The 14 point defects in crystals that contain niobium in the following table were each treated with r2SCAN+D3(BJ) in VASP 6.6.1, and the table shows the calculated change in volume per atom, distance to the site's neighbours and density of states near the Fermi level.

| crystal | crystal structure | defect | change in volume (%) | mean distance to neighbours (Å) | DOS within 0.4 eV of the Fermi level (states/eV per atom) |
|---|---|---|---|---|---|
| NbMoSeS3 | P3m1 | 5.56% Cl | −0.22 | 2.51 | 0.471 |
| Nb2W2SeS7 | P3m1 | 4.76% Sb | 1.53 | 2.92 | 0.364 |
| NbReW2S8 | Pmm2 | Mo-doped, cell of 24 atoms | −0.12 | 2.41 | 0.324 |
| NbWSeS3 | Cm | Te-doped, cell of 24 atoms | 1.50 | 2.75 | 0.400 |
| NbW2MoSe8 | P-6m2 | 12.5% Bi | 2.55 | 2.74 | 0.300 |
| NbSnS4 | P-3m1 | Ga-doped, cell of 24 atoms | −3.59 | 2.45 | 0.438 |
| NbMo3Se8 | P-6m2 | S-doped, cell of 36 atoms | −0.49 | 2.41 | 0.217 |
| NbMoSe3S | P3m1 | As-doped, cell of 36 atoms | 0.57 | 2.55 | 0.368 |
| NbSn2S6 | P-3m1 | P-doped, cell of 36 atoms | −0.04 | 2.47 | 0.213 |
| NbWSe4 | P-6m2 | 25% Bi | 4.82 | 3.07 | 0.215 |
| NbW3Se6S2 | P3m1 | Br-doped, cell of 36 atoms | −0.76 | 2.63 | 0.287 |
| HfNbS4 | P-3m1 | 6.25% Bi | 3.20 | 2.96 | 0.318 |
| TaNbTe2SeS | P3m1 | P-doped, cell of 36 atoms | 0.41 | 2.44 | 0.676 |
| NbTe2 | C2/m | In-doped, cell of 27 atoms | 3.83 | 2.94 | 0.451 |

Of the crystals in the table, NbWSe4 with 25% Bi has the largest change in volume per atom (4.82 %) and Ga-doped NbSnS4 the smallest change in volume per atom (−3.59 %). The distance to the site's neighbours and the change in volume per atom broadly move together. A crystal with a larger distance to the site's neighbours will usually have a larger change in volume per atom, though not always.

Br-doped NbW3Se6S2 and P-doped TaNbTe2SeS go against this tendency. The distance to the site's neighbours is larger for Br-doped NbW3Se6S2 (2.63 Å) than for P-doped TaNbTe2SeS (2.44 Å), whereas the change in volume per atom of Br-doped NbW3Se6S2, −0.76 %, is smaller than that of P-doped TaNbTe2SeS, 0.41 %. A further exception is Ga-doped NbSnS4 compared with Mo-doped NbReW2S8: Ga-doped NbSnS4 has the larger distance to the site's neighbours (2.45 Å against 2.41 Å), yet its change in volume per atom is smaller (−3.59 % against −0.12 %). For the 10 crystals that contain sulfur, the mean change in volume per atom comes to 0.25 %. For all other crystals it is 2.68 %.